### Table of energy above the bulk, mean nearest-neighbour distance and ionisation energy for sheets that contain zirconium

Below are 19 sheets that contain zirconium, each with its energy above the bulk, mean nearest-neighbour distance and ionisation energy as calculated with PBE+D3(BJ) in the unnamed code.

| crystal | form | energy above the bulk (J/m²) | mean nearest-neighbour distance (Å) | ionisation energy (eV) |
|---|---|---|---|---|
| ZrSeS | single layer | 0.42 | 2.60 | 5.8 |
| ZrGeTe4 | 2 layers | 0.56 | 2.74 | 4.6 |
| ZrPtSe4 | single layer | 0.52 | 2.58 | 5.0 |
| ZrTiSnSe6 | single layer | 0.42 | 2.61 | 5.6 |
| Zr3SnS8 | single layer | 0.38 | 2.57 | 6.5 |
| ZrHfSn2S8 | single layer | 0.35 | 2.54 | 6.6 |
| ZrHf2TiS8 | single layer | 0.42 | 2.50 | 6.2 |
| Zr2HfSe6 | 3 layers | 0.47 | 2.67 | 5.5 |
| ZrHf2Te2S4 | 2 layers | 0.40 | 2.61 | 5.4 |
| ZrSnS4 | 3 layers | 0.37 | 2.56 | 6.5 |
| Zr3HfS8 | single layer | 0.41 | 2.55 | 6.4 |
| ZrHfS4 | single layer | 0.40 | 2.55 | 6.4 |
| ZrHf2S6 | single layer | 0.40 | 2.55 | 6.4 |
| Zr3Hf2S10 | 2 layers | 0.43 | 2.55 | 6.4 |
| Zr3HfSe8 | 3 layers | 0.47 | 2.68 | 5.5 |
| ZrHf2Se6 | 2 layers | 0.45 | 2.67 | 5.5 |
| ZrHfSnSe6 | single layer | 0.39 | 2.69 | 5.7 |
| ZrHf2Se4S2 | single layer | 0.42 | 2.60 | 5.6 |
| ZrSe3 | single layer | 0.44 | 2.56 | 5.2 |

The ionisation energy ranges from 4.6 eV for ZrGeTe4 up to 6.6 eV for ZrHfSn2S8. Crystals with a higher ionisation energy mostly have a lower energy above the bulk. ZrHf2Te2S4 and Zr3Hf2S10 are one counterexample. The ionisation energy of Zr3Hf2S10 (6.4 eV) is higher than that of ZrHf2Te2S4 (5.4 eV), but the energy above the bulk of Zr3Hf2S10 (0.43 J/m²) is higher than that of ZrHf2Te2S4 (0.40 J/m²). Zr3HfS8 and ZrHfSnSe6 also break the tendency. Zr3HfS8 has the higher ionisation energy of the two, 6.4 eV against 5.7 eV, while its energy above the bulk of 0.41 J/m² is higher than the 0.39 J/m² of ZrHfSnSe6. Averaged over the 11 crystals that contain sulfur, the ionisation energy is 6.2 eV. Over the remaining ones it is 5.3 eV.